For 13 crystals of space group P-3m1 that contain sulfur, the density and volume per atom were calculated with PET-MAD-S 1.6. The program used was UPET. The table below shows the results. Calculations of this kind do not show whether all of these crystals can be made. Some of them exist only on paper.

| crystal | density (g/cm³) | volume per atom (Å³) |
|---|---|---|
| W2MoS9 | 4.110 | 25.33 |
| Sn3Se2S | 5.705 | 26.50 |
| Ba2ZrHfS6 | 4.778 | 25.61 |
| Cd2PbSe2S | 7.178 | 23.98 |
| In2S3 | 4.676 | 23.14 |
| Ta2SnPbS4 | 7.848 | 21.58 |
| P3Se2S | 4.349 | 18.01 |
| La2S3 | 4.594 | 27.03 |
| CsCu3S2 | 3.979 | 26.97 |
| LiTiS2 | 3.119 | 15.83 |
| Zn3Se2S | 5.976 | 17.88 |
| WMo2S9 | 3.626 | 25.35 |
| Cd3TeS2 | 6.474 | 22.61 |

Among these crystals, the density ranges from 3.119 g/cm³ for LiTiS2 to 7.848 g/cm³ for Ta2SnPbS4. Knowing the density of a crystal in this table does not tell us much about its volume per atom. The density of a crystal follows from two numbers: the mean atomic mass and the volume per atom. Their ratio, in u per Å³, times 1.6605 is the density in g/cm³.